Here we look at 6 crystals that contain oxygen. For each one the table gives mean nearest-neighbour distance, net spin moment per atom and band gap, calculated with TPSS using VASP 6.6.1.

```
crystal                    mean nearest-neighbour distance (Å)  net moment per atom (μB)  band gap (eV)
GdB3O6 (C2/c)                                             1.48                      0.70           3.55
MnO (wurtzite)                                            2.07                      2.50           0.00
PrO (rock salt)                                           2.50                      1.16           0.00
Ba2NbFeO6 (P4/mmm)                                        2.16                      0.41           0.00
SrRuO3 (cubic perovskite)                                 2.15                      0.41           0.00
HfTiTaNbO8 (Cmm2)                                         2.03                      0.17           0.00
```

Compare the columns for band gap and mean nearest-neighbour distance. Where the band gap is larger, the mean nearest-neighbour distance is mostly smaller. Of all the crystals here, PrO has the largest mean nearest-neighbour distance, with 2.50 Å. The smallest mean nearest-neighbour distance is found for GdB3O6, with 1.48 Å.